### Computed distance to the site's neighbours and density of states near the Fermi level across point defects in crystals that contain sulfur

Here we collect 12 point defects in crystals that contain sulfur and their distance to the site's neighbours and density of states near the Fermi level. Every value was calculated with PBE+D3(BJ), using VASP.

<table>
<tr><th>crystal</th><th>crystal structure</th><th>defect</th><th>mean distance to neighbours (Å)</th><th>DOS within 0.4 eV of the Fermi level (states/eV per atom)</th></tr>
<tr><td>GaAgSO</td><td>Pmm2</td><td>25% Cl</td><td>2.5825</td><td>0.129</td></tr>
<tr><td>HfTeS</td><td>P3m1</td><td>As-doped, cell of 27 atoms</td><td>2.6121</td><td>0.195</td></tr>
<tr><td>VMoSe2S2</td><td>P3m1</td><td>Cr-doped, cell of 24 atoms</td><td>2.3849</td><td>0.298</td></tr>
<tr><td>VMoS4</td><td>P-6m2</td><td>Cr-doped, cell of 24 atoms</td><td>2.3091</td><td>0.317</td></tr>
<tr><td>Sn2TeSeS2</td><td>P3m1</td><td>12.5% Bi, −0.75% biaxial strain in the (0001) plane</td><td>2.9408</td><td>0.320</td></tr>
<tr><td>ZrSnTe2S2</td><td>P3m1</td><td>La-doped, cell of 24 atoms</td><td>2.7257</td><td>0.338</td></tr>
<tr><td>TiSeS</td><td>P3m1</td><td>8.33% Sb</td><td>2.8502</td><td>0.358</td></tr>
<tr><td>NbWS4</td><td>P-6m2</td><td>P-doped, cell of 24 atoms</td><td>2.4287</td><td>0.389</td></tr>
<tr><td>NbMoSe3S</td><td>P3m1</td><td>As-doped, cell of 24 atoms</td><td>2.5480</td><td>0.429</td></tr>
<tr><td>TaWSe2S2</td><td>P-6m2</td><td>Br-doped, cell of 24 atoms</td><td>2.6270</td><td>0.438</td></tr>
<tr><td>VMoSeS3</td><td>P3m1</td><td>Sb-doped, cell of 24 atoms</td><td>2.8115</td><td>0.506</td></tr>
<tr><td>NbS2</td><td>R3m</td><td>12.5% Cl</td><td>2.5566</td><td>0.513</td></tr>
</table>

NbS2 with 12.5% Cl comes out with the highest density of states near the Fermi level, at 0.513 states/eV per atom, while GaAgSO with 25% Cl has the lowest density of states near the Fermi level, at 0.129 states/eV per atom. For these crystals, knowing the density of states near the Fermi level tells you little about the distance to the site's neighbours. Looking at the 3 crystals that contain niobium, their density of states near the Fermi level averages 0.444 states/eV per atom. The other crystals average 0.322 states/eV per atom. Cr-doped VMoS4 and Sn2TeSeS2 with 12.5% Bi are a good example that a similar density of states near the Fermi level does not mean a similar distance to the site's neighbours: 0.317 states/eV per atom and 0.320 states/eV per atom, but 2.3091 Å and 2.9408 Å.